The data cover 7 crystals that contain tungsten. Their net spin moment per atom, density of states near the Fermi level and degree of spin polarisation near the Fermi level were computed in GPAW at the r2SCAN level. Before these calculations, all structures were relaxed with PBE. Unlike the other columns, the mean atomic mass is fixed by the formula.

| crystal | mean atomic mass (u) | net moment per atom (μB) | DOS within 0.2 eV of the Fermi level (states/eV per atom) | degree of spin polarisation (%) |
|---|---|---|---|---|
| Co7W (Pmm2) | 74.5 | 1.378 | 0.872 | 45.3 |
| TaCo6W (P-6m2) | 89.8 | 0.372 | 0.394 | 36.5 |
| Co6WMo (P-6m2) | 79.2 | 0.426 | 0.648 | 22.9 |
| TiCoRuW (P4mm) | 97.9 | 0.337 | 0.574 | 20.6 |
| Nb2CrWN4 (P-3m1) | 59.7 | 0.380 | 0.188 | 9.6 |
| Mn2AlW (Heusler) | 80.2 | 1.145 | 0.838 | 2.9 |
| TiW (P4/mmm) | 115.9 | 0.355 | 0.861 | 2.3 |

As a rule, a higher mean atomic mass comes with a smaller net spin moment per atom. The trend is clear but not strict. Mn2AlW and Nb2CrWN4 form an exception. The mean atomic mass of Mn2AlW is 80.2 u, against 59.7 u for Nb2CrWN4. The net spin moment per atom of Mn2AlW is 1.145 μB, which is larger than the 0.380 μB of Nb2CrWN4. Among these crystals, the net spin moment per atom is largest for Co7W (1.378 μB). It is smallest for TiCoRuW (0.337 μB). The mean atomic mass is almost equal for Co6WMo (79.2 u) and Mn2AlW (80.2 u). The net spin moment per atom is 0.426 μB for Co6WMo and 1.145 μB for Mn2AlW.